## Elastic constant C44 and Poisson's ratio of crystals that contain gallium

The table lists 18 crystals that contain gallium. For each one it gives the elastic constant C44 and Poisson's ratio. All values were calculated with GFN1-xTB in tblite 0.8.0.

| crystal | C44 (GPa) | Poisson's ratio |
|---|---|---|
| VGa3O7 (R3m) | 13 | 0.3920 |
| GaIn4As2P3 (R3m) | 19 | 0.3469 |
| ScGa3O6 (R3) | 34 | 0.3437 |
| Ga4SbAs2P (P3m1) | 22 | 0.3215 |
| GaIn2P3 (P3m1) | 26 | 0.3151 |
| AlGaIn2P4 (P-4m2) | 39 | 0.3148 |
| Ga4InAs5 (R3m) | 22 | 0.3025 |
| Al2Ga2BP5 (R3m) | 37 | 0.2933 |
| Ga4SbAs3 (P6_3mc) | 22 | 0.2929 |
| Ga2InP3 (P6_3mc) | 29 | 0.2914 |
| Al3Ga2As3P2 (R3m) | 28 | 0.2861 |
| Ga5As4P (I-4m2) | 37 | 0.2811 |
| AlGa5As6 (R3) | 23 | 0.2742 |
| AlGa2AsP2 (I-4m2) | 45 | 0.2710 |
| Ga3AsP2 (I-4m2) | 44 | 0.2708 |
| Al3Ga2AsP4 (R3m) | 32 | 0.2686 |
| TiGa3N4 (Pm-3m) | 73 | 0.2352 |
| ScGa3N4 (Pm-3m) | 79 | 0.1197 |

- Crystals with a higher Poisson's ratio tend to have a lower elastic constant C44.
- The trend is not strict. For AlGaIn2P4 the Poisson's ratio is 0.3148, for AlGa5As6 it is 0.2742. So AlGaIn2P4 has the higher Poisson's ratio. But the elastic constant C44 of AlGaIn2P4 (39 GPa) is higher than that of AlGa5As6 (23 GPa).
- The elastic constant C44 is highest for ScGa3N4 (79 GPa) and lowest for VGa3O7 (13 GPa).